**Calculated defect formation energy and gap between filled and empty levels of point defects in crystals that contain carbon**

Using VASP 6.6.1 at the r2SCAN level, we obtain the defect formation energy and gap between filled and empty levels for 10 point defects in crystals that contain carbon. The table below summarizes them.

```
crystal,crystal structure,defect,defect formation energy (eV),gap between filled and empty levels (eV)
SnC,P3m1,"Sn interstitial, cell of 31 atoms",6.8,0.431
GeC,P6_3mc,"Cu interstitial, cell of 33 atoms",6.1,0.000
B4C,R-3m,"B vacancy (next to 6 B), cell of 59 atoms",5.4,0.118
K2CO3,C2/c,"Cu interstitial, cell of 37 atoms",4.2,1.050
SiC,P6_3mc,"C vacancy (site 1 of 3), cell of 47 atoms",4.1,0.301
CaCN2,R-3m,"C vacancy, cell of 51 atoms",3.4,1.759
Si4SnC5,I-4m2,"Si-on-C antisite (site 3 of 3), cell of 50 atoms",3.3,0.848
Na2PtC2,P-3m1,"Pt vacancy, cell of 29 atoms",1.8,0.647
SiC4,R-3m,"C-on-Si antisite, cell of 70 atoms",1.8,1.526
Si5C3,P-43m,"Si-on-C antisite, cell of 32 atoms",1.3,0.000
```

Across the table, the gap between filled and empty levels and the defect formation energy vary without a recognizable pattern. Among these crystals, the Sn interstitial in SnC has the highest defect formation energy, 6.8 eV, and the Si-on-C antisite in Si5C3 the lowest, 1.3 eV. If we separate the 4 crystals that contain silicon from the rest, their mean defect formation energy is 2.6 eV, against 4.6 eV for the remainder.